The following table summarises the volume per atom, transverse speed of sound and elastic constant C11 of 9 crystals of two elements, each calculated with LDA as implemented in GPAW 26.7.0.

```
crystal             volume per atom (Å³)  transverse speed of sound (km/s)  C11 (GPa)
ZrRu (CsCl type)                   16.42                             2.945        366
GaRu (CsCl type)                   13.10                             3.139        355
RuSi (P2_13)                       12.72                             3.632        336
ZrGe (rock salt)                   19.30                             2.762        306
SiSn (wurtzite)                    26.19                             2.941        126
Li2Pt (P6/mmm)                     12.85                             1.954        111
InAs (zinc blende)                 27.27                             2.211         86
CdSe (wurtzite)                    26.99                             1.660         81
HgS (zinc blende)                  24.69                             1.411         78
```

In most cases, a higher transverse speed of sound goes together with a higher elastic constant C11. The trend does not hold for RuSi and ZrRu. Although RuSi has the higher transverse speed of sound of the two (3.632 km/s against 2.945 km/s), its elastic constant C11 is lower than that of ZrRu (336 GPa against 366 GPa). The transverse speed of sound hardly distinguishes ZrRu (2.945 km/s) from SiSn (2.941 km/s), but the elastic constant C11 does: 366 GPa against 126 GPa.